### A table of crystals that contain nitrogen with their shear modulus and minimum optical phonon frequency

Below are 9 crystals that contain nitrogen. Their shear modulus and minimum optical phonon frequency come from PET-OMAD-S calculations carried out in UPET 0.3.1.

```
crystal            shear modulus (GPa)  min. optical phonon at Γ (cm⁻¹)
Ga4InAs2N3 (R3m)                    39                               43
Ge2SnN4 (Imma)                     113                              106
HfTi3N2 (Amm2)                     123                               96
Hf3CN2 (P2/m)                      168                              109
ScGaN2 (P3m1)                       59                              143
HfMo3N4 (P-3m1)                    182                              104
Ta3Nb2N5 (Amm2)                    197                               87
YIn5N6 (P2/m)                       92                              101
ScAl3Ga2N6 (P3m1)                   82                               70
```

Knowing the shear modulus of a crystal in this table says little about its minimum optical phonon frequency. ScGaN2 has the highest minimum optical phonon frequency in the table, 143 cm⁻¹, and Ga4InAs2N3 the lowest, 43 cm⁻¹.